Calculated net spin moment per atom, band gap and surface energy of films with (11-20) faces

Below are 7 films with (11-20) faces. Their net spin moment per atom, band gap and surface energy come from calculations with PBEsol in Quantum ESPRESSO.

| crystal | crystal structure | film | net moment per atom (μB) | band gap (eV) | surface energy (J/m²) |
|---|---|---|---|---|---|
| NiPt(11-20) | R-3m | 4.0 Å | 0.69 | 0.000 | 2.5 |
| NiCu(11-20) | WC type | 8.6 Å | 0.19 | 0.000 | 2.4 |
| Co3Si2(11-20) | P-6m2 | 3.8 Å | 0.36 | 0.000 | 2.1 |
| Al2Co(11-20) | CdI2 type | 5.5 Å | 0.29 | 0.000 | 1.8 |
| Mn2CoIrGe2(11-20) | P-6m2 | 8.3 Å | 1.20 | 0.000 | 1.7 |
| MnNiTe2(11-20) | R-3m | 7.6 Å | 0.86 | 0.000 | 0.7 |
| VTl2CS(11-20) | P-6m2 | 6.9 Å | 0.19 | 0.000 | 0.3 |

The surface energy does not tell us much about the net spin moment per atom in this table. There is no clear pattern. NiPt(11-20) has the highest surface energy in the table, at 2.5 J/m². VTl2CS(11-20) has the lowest surface energy, at 0.3 J/m².